Calculated density and volume per atom of crystals of two elements

This table summarises the density and volume per atom of 10 crystals of two elements. The values are not measured but were calculated with PBE+D3 in VASP 6.6.1. The mean atomic mass given in the table is not a result of the calculations but follows directly from the formula.

| crystal | structure | mean atomic mass (u) | density (g/cm³) | volume per atom (Å³) |
|---|---|---|---|---|
| BN | R3m | 12.41 | 2.2 | 9.19 |
| MgO2 | Pa-3 | 18.77 | 3.2 | 9.59 |
| TiSi2 | Fddd | 34.68 | 4.2 | 13.66 |
| ScF3 | ReO3 type | 25.49 | 2.5 | 16.70 |
| Li2Se | antifluorite | 30.95 | 3.0 | 16.94 |
| ZnS | wurtzite | 48.72 | 4.1 | 19.54 |
| HfS2 | CdI2 type | 80.87 | 6.0 | 22.22 |
| GaAs | zinc blende | 72.32 | 5.2 | 23.25 |
| Mg3Sb2 | P-3m1 | 63.29 | 4.1 | 25.81 |
| RbCl | CsCl type | 60.46 | 3.2 | 31.85 |

- Crystals with a higher mean atomic mass tend, on the whole, to have a larger volume per atom as well.
- HfS2 departs from this trend. Its mean atomic mass is higher than that of RbCl (80.87 u against 60.46 u), yet its volume per atom is smaller (22.22 Å³ against 31.85 Å³).
- RbCl stands at the upper end of the range, with a volume per atom of 31.85 Å³, and BN at the lower end, with 9.19 Å³.